### Computed volume per atom and minimum direct gap of crystals of space group Cmcm

Here 9 crystals of space group Cmcm are listed with volume per atom and minimum direct gap. These values were calculated in SIESTA 5.4.2 with AM05. The mean atomic mass is taken from the formula, not from the calculations.

```
crystal   volume per atom (Å³)  mean atomic mass (u)  minimum direct gap (eV)
CsPbI3                    44.9                144.16                    2.361
NaCu2Br3                  27.7                 64.97                    1.861
SrCuBiS3                  22.3                 76.05                    1.629
SrScCuS3                  19.6                 48.72                    1.096
SiO2                      18.2                 20.03                    6.242
NaAuO2                    15.5                 62.99                    1.393
LiTaO3                    14.2                 47.18                    3.751
Na2SO4                    12.7                 20.29                    5.262
MgTi2O5                   11.4                 25.00                    2.869
```

The volume per atom is largest for CsPbI3 (44.9 Å³). It is smallest for MgTi2O5 (11.4 Å³). The mean atomic mass and the volume per atom tend to rise together in this table. Compare LiTaO3 with SiO2. The mean atomic mass of LiTaO3 is higher: 47.18 u against 20.03 u. The volume per atom of LiTaO3 is smaller: 14.2 Å³ against 18.2 Å³. In the table, 5 crystals contain oxygen. Their mean volume per atom is 14.4 Å³, against 28.6 Å³ for the rest.